### Crystals of space group P4/mmm: formation energy, elastic constant C12 and elastic constant C33

Calculated values of the formation energy, elastic constant C12 and elastic constant C33 for 16 crystals of space group P4/mmm are collected in the table. The calculations used PET-OMAD-S in UPET.

```
crystal	formation energy (eV/atom)	C12 (GPa)	C33 (GPa)
HfAlC2	-0.107	141	384.8
TiAgIr2	-0.312	165	359.8
GaPt6Bi	-0.251	186	253.0
Sc6AlB2Sb	-0.520	27	193.3
TiNb2Al	-0.083	133	181.0
LuYAl6	-0.409	35	135.6
GeSnTe2	-0.170	58	134.7
Mg3Cu2P2S	-0.588	50	130.4
BaHf2W2S6	-1.094	34	125.9
Pb4Te2SeS	-0.400	6	125.1
HgSnSe2	-0.291	59	107.3
Al7Sn	0.071	54	98.7
Li2Mg3As2S	-0.770	52	98.5
Sc2AlGa	-0.547	-1	96.1
KLaSn2Te6	-0.492	36	56.9
Cs2CuSbBr6	-1.112	14	41.2
```

On the whole, the elastic constant C12 is higher where the formation energy is higher. Compare Pb4Te2SeS with Li2Mg3As2S. The formation energy of Pb4Te2SeS is higher (−0.400 eV/atom against −0.770 eV/atom), while its elastic constant C12 is lower (6 GPa against 52 GPa). GaPt6Bi has the highest elastic constant C12 in the table, 186 GPa, and Sc2AlGa the lowest, −1 GPa.